Calculated formation energy, mean nearest-neighbour distance and density for crystals that contain tellurium

This table covers 12 crystals that contain tellurium. The columns give formation energy, mean nearest-neighbour distance and density, calculated with SevenNet-l3i5 using SevenNet.

| crystal | formation energy (eV/atom) | mean nearest-neighbour distance (Å) | density (g/cm³) |
|---|---|---|---|
| Li2ZrTeO6 (R3) | -2.08 | 1.98 | 4.89 |
| Ca2MgTeO6 (Fm-3m) | -2.22 | 2.10 | 4.44 |
| Zn2TeS (R3m) | -0.57 | 2.45 | 4.83 |
| Bi2TeC (Cm) | 0.76 | 2.66 | 9.27 |
| MgZn2Te3 (I-4m2) | -0.61 | 2.71 | 4.77 |
| ZnIn2Te4 (I-4) | -0.40 | 2.74 | 5.45 |
| Sc2GeTe3Se (Imm2) | -0.90 | 2.81 | 5.30 |
| Sn5TeS4 (I4/m) | -0.36 | 2.88 | 5.36 |
| MnCdTe2 (P-3m1) | -0.21 | 2.94 | 6.62 |
| Sn6TeSe2S3 (P4/mmm) | -0.36 | 2.96 | 5.58 |
| SnPbTe2 (R-3m) | -0.36 | 3.23 | 7.06 |
| BiTe (rock salt) | -0.08 | 3.25 | 8.11 |

The formation energy and the density tend to rise together. One exception involves Zn2TeS and Sc2GeTe3Se. Of the two, Zn2TeS has the higher formation energy, -0.57 eV/atom to -0.90 eV/atom. Its density, at 4.83 g/cm³, is lower than the 5.30 g/cm³ of Sc2GeTe3Se. The density ranges from 4.44 g/cm³ for Ca2MgTeO6 to 9.27 g/cm³ for Bi2TeC.